Formation energy, density and volume per atom of crystals that contain tellurium

For 8 crystals that contain tellurium, the formation energy, density and volume per atom were calculated with PBEsol using GPAW. The results are given in the table. The mean atomic mass in the table is determined by the composition alone and is not an output of the calculations.

| crystal | mean atomic mass (u) | formation energy (eV/atom) | density (g/cm³) | volume per atom (Å³) |
|---|---|---|---|---|
| Cu6BiSbTe8 (Amm2) | 108 | -0.0252 | 6.55 | 27.46 |
| Ga2Te3 (Cc) | 104 | -0.2825 | 5.70 | 30.44 |
| TeSe5 (C2) | 87 | -0.0063 | 5.75 | 25.17 |
| Cd2Sn5PbTe6Se2 (Fmmm) | 122 | -0.3163 | 6.99 | 28.92 |
| TiWTe8 (P422) | 125 | -0.2245 | 7.49 | 27.77 |
| Sr2Zr2Te3Se3 (Amm2) | 98 | -1.2698 | 5.47 | 29.68 |
| Ge2Sn2Te2SeS (P4mm) | 94 | -0.2437 | 5.89 | 26.39 |
| Cu2Pt2Te3S (I4/mmm) | 117 | -0.0436 | 10.17 | 19.02 |

Of the crystals in the table, Ga2Te3 has the largest volume per atom (30.44 Å³) and Cu2Pt2Te3S the smallest volume per atom (19.02 Å³). In general, the volume per atom is smaller where the formation energy is higher. One deviation concerns Cu6BiSbTe8 and Ge2Sn2Te2SeS: with -0.0252 eV/atom against -0.2437 eV/atom, Cu6BiSbTe8 has the higher formation energy, yet its volume per atom, 27.46 Å³, is larger than the 26.39 Å³ of Ge2Sn2Te2SeS.